Below, 11 point defects in crystals that contain silicon are listed together with their defect formation energy and outward shift of the neighbours. All values were computed in MACE with MACE-MPA-0.

| crystal | crystal structure | defect | defect formation energy (eV) | mean outward shift of neighbours (Å) |
|---|---|---|---|---|
| Si2GeSn | P3m1 | Si-on-Ge antisite, cell of 36 atoms | 0.025 | -0.039 |
| Ni3Si | P4/mmm | Ni vacancy (site 2 of 2), +2% biaxial strain in the (001) plane, cell of 31 atoms | 0.739 | -0.038 |
| SiGe5N8 | Pm | N vacancy (site 1 of 8), cell of 27 atoms | 2.013 | -0.112 |
| Ni2Pd3PtSi3 | Amm2 | Si-on-Ni antisite, cell of 36 atoms | 2.106 | 0.184 |
| SiGe | Cm | Ge vacancy (site 3 of 3), cell of 31 atoms | 2.456 | -0.278 |
| Si2Ge | Cm | Si vacancy (site 2 of 8), cell of 35 atoms | 2.585 | -0.225 |
| Cd3SiO5 | P4/nmm | O vacancy (1-fold site), cell of 35 atoms | 2.994 | -0.499 |
| Si2C | P3m1 | C-on-Si antisite (next to 4 C), cell of 24 atoms | 3.226 | -0.224 |
| Si5GeN8 | Cc | N vacancy (site 4 of 8), cell of 27 atoms | 4.645 | -0.073 |
| Si3Ge3N8 | R-3m | Ge vacancy (4-fold site), cell of 27 atoms | 5.500 | 0.094 |
| Si3GeO8 | P2/m | Si vacancy (site 1 of 2), cell of 47 atoms | 13.241 | 0.129 |

No clear relation between defect formation energy and outward shift of the neighbours is apparent in this table. Only neutral defects are treated, and their energies assume that atoms are exchanged with the pure elements.